**Crystals that contain iodine: mean nearest-neighbour distance and effective electron mass**

We calculated the mean nearest-neighbour distance and effective electron mass for 10 crystals that contain iodine, using r2SCAN+D3(BJ) in VASP 6.6.1, and collected the results in the table that follows. The mean atomic mass column is different from the others, since it comes straight from the formula rather than from any calculation.

```json
[
  {"crystal": "Bi2IClO2 (Pmn2_1)", "mean nearest-neighbour distance (Å)": 2.46, "electron mass (mₑ)": 0.5, "mean atomic mass (u)": 102},
  {"crystal": "Mg3ICl5 (P31m)", "mean nearest-neighbour distance (Å)": 2.53, "electron mass (mₑ)": 0.4, "mean atomic mass (u)": 42},
  {"crystal": "SbAsS2I2 (Pmc2_1)", "mean nearest-neighbour distance (Å)": 2.59, "electron mass (mₑ)": 0.3, "mean atomic mass (u)": 86},
  {"crystal": "SbAsS2I2 (P2_1/m)", "mean nearest-neighbour distance (Å)": 2.59, "electron mass (mₑ)": 0.3, "mean atomic mass (u)": 86},
  {"crystal": "CrI2 (P2_1)", "mean nearest-neighbour distance (Å)": 2.74, "electron mass (mₑ)": 1.2, "mean atomic mass (u)": 102},
  {"crystal": "Mg3I5Cl (P31m)", "mean nearest-neighbour distance (Å)": 2.74, "electron mass (mₑ)": 0.6, "mean atomic mass (u)": 83},
  {"crystal": "BiSbS2I2 (Pmn2_1)", "mean nearest-neighbour distance (Å)": 2.75, "electron mass (mₑ)": 0.4, "mean atomic mass (u)": 108},
  {"crystal": "BiSI (Pnma)", "mean nearest-neighbour distance (Å)": 2.80, "electron mass (mₑ)": 0.4, "mean atomic mass (u)": 123},
  {"crystal": "BiSbI6 (P312)", "mean nearest-neighbour distance (Å)": 3.04, "electron mass (mₑ)": 0.4, "mean atomic mass (u)": 137},
  {"crystal": "PbI2 (P6_3mc)", "mean nearest-neighbour distance (Å)": 3.24, "electron mass (mₑ)": 0.4, "mean atomic mass (u)": 154}
]
```

The mean atomic mass and the mean nearest-neighbour distance go the same way on the whole, in that the higher the one, the larger the other, as a rule rather than without fail. Compare Bi2IClO2 with Mg3I5Cl. The mean atomic mass is higher for Bi2IClO2 (102 u against 83 u), but the mean nearest-neighbour distance of Bi2IClO2 is smaller (2.46 Å against 2.74 Å). Of all the crystals here, the mean nearest-neighbour distance is largest for PbI2 (3.24 Å) and smallest for Bi2IClO2 (2.46 Å). Calculations like these can't show whether every one of these crystals can be made, and some are known only on paper.